Calculated with MACE-MPA-0 in MACE, the mean nearest-neighbour distance, bulk modulus and elastic constant C33 of 9 crystals that contain oxygen are collected in the table below.

```
crystal             mean nearest-neighbour distance (Å)  bulk modulus (GPa)  C33 (GPa)
Sr2HgB2O6 (R-3m)                                  1.725               89.46        119
NaLi2CuO2 (I4mm)                                  1.954               59.81        128
HfCd2SnO6 (P4/m)                                  2.132              169.71        399
ScIn3O6 (R32)                                     2.126              156.97        214
MgMnCdO3 (P3m1)                                   2.069               84.24         99
CuAgBi2O4 (P-6m2)                                 2.068               80.46        165
Hf2SiGeO8 (I-4)                                   1.801              222.96        312
Ca4SbPO (I4mm)                                    2.591               47.07         90
Ba2NbRuO6 (P4/mmm)                                2.191              155.02        220
```

Ca4SbPO has the largest mean nearest-neighbour distance, 2.591 Å, while Sr2HgB2O6 has the smallest, 1.725 Å. In this table, the bulk modulus and the mean nearest-neighbour distance show no clear relation.